The table lists the density and volume per atom of 12 crystals of space group R-3m, calculated with PBEsol in the unnamed code. Mean atomic masses are taken from the formulae, not from the calculations.

```
crystal  density (g/cm³)  mean atomic mass (u)  volume per atom (Å³)
Be                  1.91                   9.0                  7.83
TaWC2              15.17                  97.2                 10.64
Ni3Si               7.89                  51.0                 10.74
TlGaO2              9.76                  76.5                 13.02
Fe                  7.09                  55.8                 13.08
PtIr               22.13                 193.7                 14.53
Re                 21.24                 186.2                 14.56
PdPt               16.98                 150.8                 14.74
PtTe               11.91                 161.3                 22.50
Se                  5.65                  79.0                 23.22
InSb3               6.96                 120.0                 28.63
Na                  1.05                  23.0                 36.35
```

As a tendency, a higher density goes with a higher mean atomic mass. Ni3Si and Se run against this: Ni3Si has the higher density (7.89 g/cm³ against 5.65 g/cm³), yet its mean atomic mass is lower, 51.0 u against 79.0 u. The larger volume per atom of Se (23.22 Å³, against 10.74 Å³ for Ni3Si) fully accounts for its lower density, even though its atoms are heavier. Density is simply mean atomic mass over volume per atom. TlGaO2 and InSb3 also run against the tendency. The density of TlGaO2 is higher (9.76 g/cm³ versus 6.96 g/cm³), but its mean atomic mass is lower than that of InSb3 (76.5 u versus 120.0 u). InSb3 ends up less dense than TlGaO2 even with its heavier atoms. The reason is the room they take up, 28.63 Å³ per atom against 13.02 Å³, since density is mean atomic mass over volume per atom. The 3 crystals that contain platinum have a mean density of 17.01 g/cm³, against 8.52 g/cm³ for the others.